Here are 15 films that contain gallium with their ionisation energy, band gap and electron affinity, calculated with HSE06@PBE using GPAW. All structures had been relaxed beforehand with PBE.

\begin{tabular}{lrrrrr}
\hline
crystal & crystal structure & film & ionisation energy (eV) & band gap (eV) & electron affinity (eV) \\
\hline
AlGaO3(100) & C2/m & 6.0 Å & 8.56 & 4.8 & 3.8 \\
Ga3InN4(010) & Cm & 6.6 Å & 6.39 & 2.2 & 4.2 \\
Al5GaN6(10-10) & P31m & 4.7 Å & 6.27 & 3.1 & 3.2 \\
GaAlAs2(11-20) & P3m1 & 4.0 Å & 6.04 & 2.6 & 3.4 \\
Ga3InP4(11-20) & P3m1 & 5.9 Å & 6.02 & 1.8 & 4.2 \\
Ga2TeS2(100) & I4\_1md & 14.5 Å & 5.82 & 2.7 & 3.1 \\
Al2GaAs2P(010) & Cm & 8.0 Å & 5.78 & 1.9 & 3.9 \\
Ga6AsP5(100) & C2 & 11.8 Å & 5.66 & 1.7 & 3.9 \\
Ga2InAsP2(100) & Imm2 & 8.1 Å & 5.52 & 1.9 & 3.6 \\
Al3Ga3Sb3As2P(10-10) & P31m & 6.3 Å & 5.36 & 0.9 & 4.4 \\
AlGa5As6(010) & Cm & 18.3 Å & 5.32 & 1.4 & 3.9 \\
GaIn2As3(11-20) & – & 11 Å, As at the surface & 5.24 & 1.2 & 4.1 \\
AlGaSbAs(11-20) & R3m & 10.6 Å & 5.12 & 1.1 & 4.1 \\
Ga5Sb2As3(110) & – & 10 Å, Sb at the surface & 4.80 & 0.9 & 3.9 \\
GaSb(110) & – & 13 Å, Sb at the surface & 4.75 & 0.9 & 3.9 \\
\hline
\end{tabular}

- On the whole, the band gap rises with the ionisation energy in this table.
- Compare Ga3InN4(010) with Ga2TeS2(100). The ionisation energy of Ga3InN4(010) is higher (6.39 eV against 5.82 eV), and still its band gap of 2.2 eV is smaller than that of Ga2TeS2(100), which is 2.7 eV.
- Taking the 4 crystals that contain antimony, the mean band gap is 1.0 eV, against 2.3 eV for the rest.